Crystals of four elements: formation energy, mean nearest-neighbour distance and band gap

Listed below are the formation energy, mean nearest-neighbour distance and band gap of 19 crystals of four elements, as calculated with r2SCAN in the unnamed code. No calculation is needed for the mean atomic mass, which follows from the formula alone. Not all of the crystals here are known to be makeable, and calculations like these cannot show it. Some exist only on paper.

```
crystal               mean atomic mass (u)  formation energy (eV/atom)  mean nearest-neighbour distance (Å)  band gap (eV)
ZrHfCN (Pm)                          73.93                       −1.57                                 2.28           0.00
TaNbMo2As8 (Pm)                      88.76                       −0.42                                 2.58           0.00
Zr3HfSi2C2 (Pm)                      66.54                       −0.49                                 2.36           0.00
Sc4InBAs6 (P3m1)                     62.92                       −0.63                                 2.52           0.19
Ta5V2SiC6 (R3m)                      79.06                       −0.62                                 2.19           0.00
ZrTi2TaSi8 (Amm2)                    49.38                       −0.50                                 2.51           0.00
Sc2AsPO8 (I-4m2)                     26.98                       −2.82                                 1.70           5.04
Zn3Sn2As2O2 (I4/mmm)                 68.38                       −0.52                                 2.38           0.00
ScAl2BN4 (P3m1)                      20.72                       −1.22                                 1.79           2.76
GaIn3As2P2 (P-4m2)                   78.25                       −0.39                                 2.53           0.64
MgCo6Si4Ge2 (P3m1)                   48.88                       −0.26                                 2.35           0.00
Li3InCo2O6 (C2/m)                    29.12                       −1.76                                 1.97           1.90
Cs6BrCl3O (R-3c)                     90.88                       −1.94                                 3.10           2.52
Zr2HfTiO8 (I-4)                      44.73                       −3.63                                 1.97           3.86
NaGa2CuTe4 (I-42m)                   92.05                       −0.45                                 2.66           0.22
PdPt3TeO3 (Pm)                      108.41                       −0.21                                 2.12           0.00
Mg3ZnC4N8 (R-3m)                     18.65                       −0.62                                 1.47           2.98
TaAg2AsO6 (R-3)                      56.76                       −1.51                                 1.97           2.20
Sc4AlGaN6 (C2)                       30.05                       −1.66                                 2.15           1.14
```

Of all entries, PdPt3TeO3 has the highest formation energy (−0.21 eV/atom) and Zr2HfTiO8 the lowest (−3.63 eV/atom). Sorting by band gap brings out a trend: the formation energy is mostly lower where the band gap is larger, even if not in every case. Against this tendency, GaIn3As2P2 has a larger band gap than ZrHfCN (0.64 eV against 0.00 eV) but a higher formation energy (−0.39 eV/atom against −1.57 eV/atom). In the comparison of Mg3ZnC4N8 with Sc4AlGaN6, the tendency breaks down as well. The band gap is larger for Mg3ZnC4N8 (2.98 eV) than for Sc4AlGaN6 (1.14 eV), but the formation energy of Mg3ZnC4N8, −0.62 eV/atom, is higher than the −1.66 eV/atom found for Sc4AlGaN6. For the crystals that contain oxygen, 7 in number, the mean formation energy is −1.77 eV/atom. The rest come to −0.74 eV/atom.